For 6 point defects in crystals that contain cadmium, the distance to the site's neighbours and change in volume per atom were determined by calculation. The method was TPSS and the code was VASP 6.6.1.

```
crystal,crystal structure,defect,mean distance to neighbours (Å),change in volume (%)
MgCd,Pmma,"Hg-doped, cell of 32 atoms",3.102,-0.046
Mg2CdAs2,P-4m2,25% Ag,3.091,-1.118
Mg2Cd2HgTe5,R3m,16.7% Sb,3.070,1.962
CdS,zinc blende,"Se-doped, cell of 32 atoms",2.663,0.848
CdCu2SnTe4,I-42m,"Pd-doped, cell of 32 atoms",2.643,0.418
CdHgTeS,Cm,"12.5% Ga, +1.5% biaxial strain in the (11-20) plane",2.512,-0.140
```

- Across the table, the distance to the site's neighbours spans from 2.512 Å in CdHgTeS with 12.5% Ga up to 3.102 Å in Hg-doped MgCd.
- The data provide no clear evidence of a correlation between the distance to the site's neighbours and the change in volume per atom.
- The distance to the site's neighbours of Mg2CdAs2 with 25% Ag (3.091 Å) is very close to that of Mg2Cd2HgTe5 with 16.7% Sb (3.070 Å), whereas their changes in volume per atom are distinctly different, at -1.118 % and 1.962 % respectively.